This table brings together 13 crystals of space group Cmcm and their band gap on the k-point mesh, maximum atomic spin moment and formation energy. The numbers come from PBE+U calculations run in VASP 6.6.1. A gap below 0.1 eV counts as zero.

```
crystal      gap on the k-point mesh (eV)  max. spin moment of an atom (μB)  formation energy (eV/atom)
Gd3WSiB6                             0.00                              6.94                      −0.465
Gd3Pd2SiAs2                          0.00                              6.93                      −0.986
La2YMn2O7                            0.00                              4.25                      −3.119
Na4CrAuO5                            0.98                              2.89                      −1.627
K3VNiO4                              1.98                              0.00                      −1.646
La3Co2O7                             0.00                              2.37                      −2.900
EuAl4Cu                              0.00                              6.69                      −0.271
La3MnSnO8                            0.61                              2.08                      −2.957
GaCoO3                               0.80                              2.83                      −1.666
Cs2VF6                               2.10                              0.98                      −3.188
Na3MnPtO4                            1.60                              3.77                      −1.611
RbLi2FeO3                            3.01                              4.10                      −1.810
EuCo3Ni2P3                           0.00                              6.68                      −0.728
```

Of all the crystals in the table, EuAl4Cu has the highest formation energy at −0.271 eV/atom, while Cs2VF6 has the lowest formation energy at −3.188 eV/atom. The formation energy and the maximum atomic spin moment mostly go up together in this table: a higher formation energy usually comes with a larger maximum atomic spin moment. Not every crystal fits, though. K3VNiO4 has a higher formation energy than La2YMn2O7 (−1.646 eV/atom against −3.119 eV/atom), yet a smaller maximum atomic spin moment (0.00 μB against 4.25 μB).